Table of densities of states near the Fermi level for crystals that contain carbon

The following values of densities of states near the Fermi level for 16 crystals that contain carbon are calculated, not measured. The calculations used LDA (VWN) as implemented in FLEUR MaX-R8.1. The geometries come from an earlier relaxation with PBEsol. The mean atomic mass given for each crystal follows from its formula alone.

```
crystal    structure  mean atomic mass (u)  DOS within 0.2 eV of the Fermi level (states/eV per atom)
TaC        rock salt                  96.5                                                      0.311
WSiC2           P3m1                  59.0                                                      0.267
Mn6InSnC2     P4/mmm                  58.7                                                      0.808
Ti2InC      P6_3/mmc                  55.6                                                      0.308
MoC          WC type                  54.0                                                      0.212
Nb2CN         P4/mmm                  53.0                                                      0.415
HfTi2CN2        Imm2                  52.4                                                      0.363
Sc6AlHgC2     P4/mmm                  52.1                                                      0.768
HfTi2C3       I4/mmm                  51.7                                                      0.143
Ga2CS       P6_3/mmc                  45.9                                                      0.189
TiNbCN        P4/mmm                  41.7                                                      0.378
TiNbCN          P3m1                  41.7                                                      0.736
AlFe3C         Pm-3m                  41.3                                                      1.165
Sc2C            R-3m                  34.0                                                      0.860
Ti5C2N3         R-3m                  30.5                                                      0.320
SiC        NiAs type                  20.0                                                      0.121
```

AlFe3C has the highest density of states near the Fermi level in the table, at 1.165 states/eV per atom, while SiC has the lowest, at 0.121 states/eV per atom. In this table there is no clear relation between the mean atomic mass and the density of states near the Fermi level. Calculations of this kind do not show whether all of these crystals can be made, and some exist only on paper.